# Calculated density of states near the Fermi level and defect formation energy of point defects in crystals that contain germanium

For 12 point defects in crystals that contain germanium, density of states near the Fermi level and defect formation energy were computed with VASP 6.6.1 at the PBEsol level and are collected below.

| crystal | crystal structure | defect | DOS within 0.4 eV of the Fermi level (states/eV per atom) | defect formation energy (eV) |
|---|---|---|---|---|
| Ti2Ag2SiGe | Pmn2_1 | Ti-on-Ag antisite (next to 2 Ag, 3 Ge, 1 Si and 6 Ti), cell of 24 atoms | 0.707 | -1.12 |
| Ti2SiGe | P-6m2 | Ti vacancy, cell of 35 atoms | 0.613 | 2.97 |
| Ge | Pm-3m | B interstitial, cell of 33 atoms | 0.441 | 1.84 |
| CoNiSiGe | Pmn2_1 | Si-on-Ge antisite, cell of 32 atoms | 0.377 | -0.54 |
| Ge7C | P-43m | Ge vacancy (next to 4 Ge), cell of 31 atoms | 0.277 | 1.62 |
| Si3Ge5Sn2 | R3m | Sn vacancy (site 1 of 2), cell of 29 atoms | 0.217 | 0.97 |
| WSiGe | Cmcm | Ge-on-Si antisite, cell of 36 atoms | 0.202 | 0.62 |
| Hf2SiGeTe2 | P-4m2 | Ge-on-Si antisite, cell of 24 atoms | 0.175 | 0.09 |
| Si4Ge2SnC3 | R3m | Sn-on-Si antisite (site 3 of 4), cell of 30 atoms | 0.175 | 0.07 |
| Si3Ge3SnC | Pmm2 | Si-on-Sn antisite, cell of 32 atoms | 0.167 | -0.38 |
| W3MoSi7Ge | Cm | W vacancy (site 1 of 3), cell of 35 atoms | 0.153 | 2.96 |
| Ge2Sn | P-3m1 | Sn-on-Ge antisite (next to 4 Ge), cell of 24 atoms | 0.077 | -0.19 |

With 2.97 eV, the defect formation energy of the Ti vacancy in Ti2SiGe is the highest in the set. At the other end, the Ti-on-Ag antisite in Ti2Ag2SiGe has -1.12 eV. We see no systematic dependence of density of states near the Fermi level on defect formation energy here. Defect energies are for neutral defects, with atoms exchanged with the pure elements.